### Work function, density of states near the Fermi level and mean nearest-neighbour distance of single layers

Recorded below are the work function, density of states near the Fermi level and mean nearest-neighbour distance of 12 single layers. Every value was calculated with PBEsol using SIESTA 5.4.2.

<table>
<tr><th>crystal</th><th>work function (eV)</th><th>DOS within 0.2 eV of the Fermi level (states/eV per atom)</th><th>mean nearest-neighbour distance (Å)</th></tr>
<tr><td>FeBr2</td><td>4.863</td><td>0.9</td><td>2.58</td></tr>
<tr><td>CoTe2</td><td>4.810</td><td>0.7</td><td>2.54</td></tr>
<tr><td>SbTe2</td><td>5.125</td><td>0.7</td><td>3.00</td></tr>
<tr><td>HfWSe4</td><td>4.963</td><td>0.6</td><td>2.59</td></tr>
<tr><td>ZrHfBi2Br2</td><td>4.310</td><td>0.5</td><td>2.82</td></tr>
<tr><td>AlSb</td><td>4.144</td><td>0.5</td><td>2.80</td></tr>
<tr><td>ReMoSe4</td><td>4.360</td><td>0.4</td><td>2.52</td></tr>
<tr><td>ReMoTe4</td><td>4.401</td><td>0.4</td><td>2.71</td></tr>
<tr><td>TiTeS</td><td>5.049</td><td>0.3</td><td>2.53</td></tr>
<tr><td>W4Te7S</td><td>4.344</td><td>0.2</td><td>2.69</td></tr>
<tr><td>SnTeS</td><td>5.187</td><td>0.2</td><td>2.73</td></tr>
<tr><td>HfSnTe2SeS</td><td>5.580</td><td>0.2</td><td>2.69</td></tr>
</table>

No clear relation between the density of states near the Fermi level and the work function appears in this table. Dividing the table by whether the crystals contain sulfur gives a mean work function of 5.040 eV for the 4 that do and 4.622 eV for those that do not.